### Calculated band gap and refractive index of crystals that contain oxygen

The following table gives band gap and refractive index for 9 crystals that contain oxygen. The values were obtained from r2SCAN+D3(BJ) calculations performed with the unnamed code. The geometries were not optimised in these runs but taken from relaxations performed with r2SCAN. Unlike the other columns, the mean atomic mass is determined by the formula alone.

| crystal | band gap (eV) | mean atomic mass (u) | long-wavelength refractive index |
|---|---|---|---|
| Li3Al2GaO6 (Cm) | 2.168 | 20 | 1.740 |
| Al2O3 (R-3c) | 7.138 | 20 | 1.749 |
| Cs2BiSbO4 (C2) | 2.664 | 83 | 1.876 |
| ZnAlGaO4 (R3m) | 2.525 | 32 | 1.902 |
| SrTiO3 (I4/mcm) | 2.311 | 37 | 2.377 |
| LiTaO3 (R3c) | 4.356 | 47 | 2.151 |
| ScZnGaO4 (R3m) | 2.936 | 35 | 2.010 |
| LiAlO2 (R3m) | 2.797 | 16 | 1.693 |
| InGaZnO4 (R3m) | 1.766 | 45 | 2.020 |

As a rule, though not without exception, the crystals with a higher mean atomic mass also show a higher refractive index. The tendency does not hold for Cs2BiSbO4 compared with SrTiO3. Although the mean atomic mass of Cs2BiSbO4 is higher, 83 u as opposed to 37 u, its refractive index of 1.876 is lower than the 2.377 of SrTiO3. Among the crystals listed, SrTiO3 has the highest refractive index (2.377) and LiAlO2 the lowest (1.693).